### Calculated mean nearest-neighbour distance and density of states near the Fermi level of films with (010) faces

Below are the mean nearest-neighbour distance and density of states near the Fermi level of 13 films with (010) faces. These were computed, not measured. We used PBEsol as run in VASP 6.6.1.

```
crystal,crystal structure,film,mean nearest-neighbour distance (Å),DOS within 0.2 eV of the Fermi level (states/eV per atom)
Ni2Pd3PtSi3(010),Amm2,21.2 Å,2.346,0.27
AgAu2(010),Immm,4.1 Å,2.815,0.33
PdPtSi(010),C2/m,5.9 Å,2.404,0.34
InAg2Sn(010),P2_1/m,9.8 Å,2.865,0.39
MgGaIn(010),–,"9 Å, Ga at the surface",2.815,0.43
ZrSi(010),Pnma,5.7 Å,2.535,0.43
HfTi2CN2(010),Immm,4.4 Å,2.101,0.44
YZrPt2(010),Amm2,7.0 Å,2.718,0.50
Al3CoNi2(010),P2_1/m,6.0 Å,2.419,0.58
TiMo3N2(010),Imm2,6.3 Å,2.033,0.66
LuYInNi2(010),Amm2,7.7 Å,2.561,0.78
Ni3Te2(010),P2_1/m,7.5 Å,2.426,0.99
VWSi4(010),Cmmm,3.9 Å,2.468,1.19
```

No clear pattern connected density of states near the Fermi level with mean nearest-neighbour distance among these crystals. InAg2Sn(010) had the largest mean nearest-neighbour distance in the table, 2.865 Å. TiMo3N2(010) had the smallest, 2.033 Å.